## Point defects in crystals that contain tellurium: calculated distance to the site's neighbours and change in volume per atom

Using VASP 6.6.1 with SCAN, I obtained distance to the site's neighbours and change in volume per atom for 11 point defects in crystals that contain tellurium. These are listed in the table.

```
crystal        crystal structure                                                                defect  mean distance to neighbours (Å)  change in volume (%)
Pb4Te3Se                  P4/mmm                                                              16.7% Sb                             3.21                  -1.1
GeSnSb2Te3Se2                 Cm                                                                25% Pb                             3.10                   1.6
Cd3HgTe3S                     Pm                                             I-doped, cell of 32 atoms                             3.07                   1.5
Pb2TeS                      R-3m  Se-doped, −1.5% biaxial strain in the (0001) plane, cell of 28 atoms                             3.07                   0.5
CrTe                   NiAs type                                                              16.7% Br                             2.91                   0.7
AlCuTe2                     P3m1                                                                25% Cl                             2.80                  -5.9
ZnTe                      P6_422                                            Bi-doped, cell of 24 atoms                             2.66                   0.0
TlCu2Te2                  I4/mmm                                            Ni-doped, cell of 25 atoms                             2.65                  -0.6
MgTe                        Imm2   As-doped, +0.5% biaxial strain in the (110) plane, cell of 32 atoms                             2.64                  -1.5
LaAsTe                      Pnma                                                                25% Se                             2.54                   1.6
Zn2TeS                       R3m                                                                25% Ga                             2.53                   4.3
```

Of all the crystals, Zn2TeS with 25% Ga has the largest change in volume per atom, at 4.3 %, and AlCuTe2 with 25% Cl has the smallest, at -5.9 %. The distance to the site's neighbours and the change in volume per atom do not appear to be related in any clear way here. Averaged over the 3 crystals that contain sulfur, the change in volume per atom is 2.1 %, against -0.7 % for the remaining ones.